# Lattice parameter a and bulk modulus of crystals of the Cu3Au type

Here are 11 crystals of the Cu3Au type. For each one the table gives the lattice parameter a and bulk modulus. These are calculated values, from optB88-vdW runs in VASP.

| crystal | a (Å) | bulk modulus (GPa) |
|---|---|---|
| FeIr3 | 3.8333 | 271 |
| YIn3 | 4.6419 | 55 |
| HfIr3 | 3.9707 | 281 |
| YPb3 | 4.8790 | 52 |
| MgPb3 | 4.8914 | 40 |
| MgAg3 | 4.1371 | 84 |
| YSn3 | 4.7232 | 58 |
| AlCo3 | 3.5628 | 188 |
| YGa3 | 4.2771 | 67 |
| FeCo3 | 3.5273 | 207 |
| YAl3 | 4.2668 | 72 |

Crystals with a larger lattice parameter a tend to have a lower bulk modulus. The rule is not strict. HfIr3 is an exception. Its lattice parameter a is larger than that of AlCo3 (3.9707 Å against 3.5628 Å). Yet its bulk modulus is higher: 281 GPa against 188 GPa. 5 crystals in the table contain yttrium. Their mean lattice parameter a is 4.5576 Å. The rest average 3.9871 Å.